# Crystals of space group Pm: maximum atomic spin moments

The table lists the maximum atomic spin moments of 15 crystals of space group Pm, calculated with PBE in FLEUR. The mean atomic mass column follows directly from each formula.

| crystal | mean atomic mass (u) | max. spin moment of an atom (μB) |
|---|---|---|
| MnFe4Pd3Pt2 | 98.77 | 3.677 |
| GaFe3Mo3Ge | 74.72 | 2.234 |
| Fe3Mo3GeSn | 80.84 | 2.289 |
| Ta3Ir4MoSi4 | 126.67 | 0.260 |
| Fe4CoNi4Pt | 71.22 | 2.836 |
| Mn3Cu2AuSn2 | 90.79 | 3.127 |
| MnFe4Ni3Pt2 | 84.46 | 3.338 |
| MnCoNi2B4 | 34.31 | 0.876 |
| Fe2CoNiB4 | 34.07 | 0.888 |
| CoNi3Ag2Sn2 | 86.02 | 1.417 |
| V2NiPt3Si2 | 100.25 | 0.876 |
| Hf3MoSi4 | 92.97 | 0.389 |
| Fe3CoB4 | 33.71 | 1.297 |
| Co4Si3Ge | 49.08 | 0.348 |
| FeCo2Ni2Ru | 65.36 | 2.390 |

Sorting by maximum atomic spin moment gives no recognisable order in mean atomic mass. Of all entries, MnFe4Pd3Pt2 has the largest maximum atomic spin moment, at 3.677 μB, and Ta3Ir4MoSi4 the smallest, at 0.260 μB. Compare Fe2CoNiB4 and V2NiPt3Si2: maximum atomic spin moment 0.888 μB and 0.876 μB, mean atomic mass 34.07 u and 100.25 u. Similar in one, clearly apart in the other.